The table lists the degree of spin polarisation near the Fermi level, maximum atomic spin moment, density of states near the Fermi level and volume per atom of 6 crystals that contain gadolinium. All values were calculated with PBEsol+U in the unnamed plane-wave code.

```
crystal             degree of spin polarisation (%)  max. spin moment of an atom (μB)  DOS within 0.2 eV of the Fermi level (states/eV per atom)  volume per atom (Å³)
GdMgHgPt (F-43m)                               1.57                               7.1                                                       0.57                20.483
GdAgHgPt (F-43m)                              13.38                               7.1                                                       0.50                20.004
GdZnHgPt (F-43m)                               2.73                               7.1                                                       0.53                19.435
GdPt3 (Cu3Au type)                             2.24                               7.0                                                       0.67                17.078
GdRu3 (Cu3Au type)                            20.26                               7.0                                                       1.37                16.080
GdIr3 (Cu3Au type)                             7.21                               7.0                                                       1.02                16.315
```

The volume per atom ranges from 16.080 Å³ for GdRu3 to 20.483 Å³ for GdMgHgPt. Sort the crystals by volume per atom. The maximum atomic spin moment then mostly grows as well. So a larger volume per atom tends to mean a larger maximum atomic spin moment. Take the 3 crystals that contain mercury. Their volume per atom is 19.974 Å³ on average. The remaining crystals average 16.491 Å³.